Films that contain nitrogen, computed ionisation energy, mean nearest-neighbour distance, minimum direct gap and surface energy

Calculations with PBE+D3(BJ) in SIESTA were carried out for 6 films that contain nitrogen. The table gives the resulting ionisation energy, mean nearest-neighbour distance, minimum direct gap and surface energy.

| crystal | crystal structure | film | ionisation energy (eV) | mean nearest-neighbour distance (Å) | minimum direct gap (eV) | surface energy (J/m²) |
|---|---|---|---|---|---|---|
| LuCuIN(11-20) | P3m1 | 7.4 Å | 3.7 | 2.147 | 1.5 | 1.004 |
| Al2PN(11-20) | R3m | 6.9 Å | 5.1 | 1.986 | 1.5 | 0.890 |
| Si3N4(0001) | P6_3/m | 4.4 Å | 5.8 | 1.686 | 1.2 | 3.283 |
| MgSnN2(11-20) | R3m | 3.4 Å | 5.3 | 1.988 | 1.3 | 1.441 |
| CaGeN2(110) | I-42d | 7.7 Å | 4.3 | 1.979 | 1.8 | 1.678 |
| Sn3N4(0001) | P6_3/m | 6.9 Å | 5.2 | 2.105 | 0.2 | 1.403 |

There is a general tendency for the mean nearest-neighbour distance to be smaller in crystals whose surface energy is higher. Sn3N4(0001) and Al2PN(11-20) run against this tendency. Sn3N4(0001) has the higher surface energy of the two (1.403 J/m² against 0.890 J/m²), yet its mean nearest-neighbour distance is larger (2.105 Å against 1.986 Å). The surface energy ranges from 0.890 J/m² for Al2PN(11-20) to 3.283 J/m² for Si3N4(0001).